Results for crystals of two elements: degree of spin polarisation near the Fermi level, net spin moment per atom and mean nearest-neighbour distance

The following table lists 8 crystals of two elements together with their degree of spin polarisation near the Fermi level, net spin moment per atom and mean nearest-neighbour distance, values that were obtained from PBE calculations carried out in VASP 6.6.1.

```
crystal              degree of spin polarisation (%)  net moment per atom (μB)  mean nearest-neighbour distance (Å)
ErH2 (fluorite)                                   90                       0.8                               2.2645
FeCo9 (P-6m2)                                     63                       1.7                               2.4701
Ni2Cu3 (Immm)                                     37                       0.1                               2.4908
Ni2Rh (CdI2 type)                                 50                       0.7                               2.5283
Fe2Ni (cubic Laves)                               21                       1.7                               2.4491
MnO (C2/m)                                         9                       1.8                               1.9866
Ni3Sn (R-3m)                                      58                       0.3                               2.5130
MnCu5 (P2/m)                                      35                       0.6                               2.5737
```

On the whole, crystals with a larger mean nearest-neighbour distance tend to have a smaller net spin moment per atom, although the tendency is not without exceptions. Ni2Rh runs against this tendency: its mean nearest-neighbour distance of 2.5283 Å is larger than that of Ni2Cu3 (2.4908 Å), yet its net spin moment per atom, 0.7 μB, is larger than the 0.1 μB found for Ni2Cu3.